Table: maximum zone-centre phonon frequency without LO shift and mean nearest-neighbour distance of crystals that contain rhodium

Below are 17 crystals that contain rhodium. For each one, the table gives maximum zone-centre phonon frequency without LO shift and mean nearest-neighbour distance. The values come from PBEsol calculations in Quantum ESPRESSO 7.5.

```
crystal	structure	max. phonon at Γ, no LO shift (cm⁻¹)	mean nearest-neighbour distance (Å)
TiRh	CsCl type	193.69	2.6595
ScRh	CsCl type	197.10	2.7571
CuRh2Sn	Heusler	214.12	2.6532
ZrRhAs	half-Heusler	227.00	2.6134
SrRh2	cubic Laves	229.10	2.8509
ZnRh	CsCl type	235.72	2.5736
VRh	P4/mmm	256.50	2.6301
TiRhAs	half-Heusler	256.97	2.5237
Al2Rh	antifluorite	311.18	2.5195
Al3Rh	Cu3Au type	368.96	2.7163
Li2InRh	F-43m	394.82	2.6925
Al2NiRh	P4/mmm	401.29	2.5135
LiAl2Rh	Heusler	454.35	2.5895
YRh2Si2	I4/mmm	457.74	2.5169
Rb2NaRhF6	Fm-3m	541.75	2.2145
K2NaRhF6	Fm-3m	564.66	2.1936
CuRhO2	R-3m	691.27	1.8770
```

As a rule, a higher maximum zone-centre phonon frequency without LO shift comes with a smaller mean nearest-neighbour distance. The rule is not strict. The tendency does not hold for Al3Rh and ZrRhAs. The maximum zone-centre phonon frequency without LO shift is 368.96 cm⁻¹ for Al3Rh and 227.00 cm⁻¹ for ZrRhAs. The mean nearest-neighbour distance is 2.7163 Å for Al3Rh and 2.6134 Å for ZrRhAs, so larger for Al3Rh. Li2InRh and ZnRh are another exception. The maximum zone-centre phonon frequency without LO shift of Li2InRh is higher, 394.82 cm⁻¹ against 235.72 cm⁻¹. Yet its mean nearest-neighbour distance is larger: 2.6925 Å against 2.5736 Å. The mean nearest-neighbour distance ranges from 1.8770 Å for CuRhO2 to 2.8509 Å for SrRh2.